Each row is one of 11 crystals of space group P6_3mc. The columns give the density and formation energy. These are calculated values, obtained with LDA in SIESTA 5.4.2.

```json
[
  {"crystal": "TaAlMoC", "density (g/cm³)": 9.81, "formation energy (eV/atom)": -0.411},
  {"crystal": "ReTeS", "density (g/cm³)": 9.80, "formation energy (eV/atom)": -0.172},
  {"crystal": "HfTeS", "density (g/cm³)": 7.82, "formation energy (eV/atom)": -1.191},
  {"crystal": "CdHgS2", "density (g/cm³)": 6.34, "formation energy (eV/atom)": -0.486},
  {"crystal": "LiSnN", "density (g/cm³)": 5.26, "formation energy (eV/atom)": -0.491},
  {"crystal": "LiGaGe", "density (g/cm³)": 5.00, "formation energy (eV/atom)": -0.328},
  {"crystal": "GaInS2", "density (g/cm³)": 4.56, "formation energy (eV/atom)": -0.729},
  {"crystal": "MgSe", "density (g/cm³)": 3.30, "formation energy (eV/atom)": -1.273},
  {"crystal": "Li2SeS", "density (g/cm³)": 3.08, "formation energy (eV/atom)": -1.018},
  {"crystal": "MgO", "density (g/cm³)": 2.85, "formation energy (eV/atom)": -2.922},
  {"crystal": "MgS", "density (g/cm³)": 2.09, "formation energy (eV/atom)": -1.525}
]
```

As a rule of thumb, a higher density comes with a higher formation energy in this table. Some crystals do not follow it. HfTeS is an exception. Its density is higher than that of LiGaGe (7.82 g/cm³ against 5.00 g/cm³). Yet its formation energy is lower: -1.191 eV/atom against -0.328 eV/atom. Mean formation energy: -1.907 eV/atom for the 3 crystals that contain magnesium, -0.603 eV/atom for the others.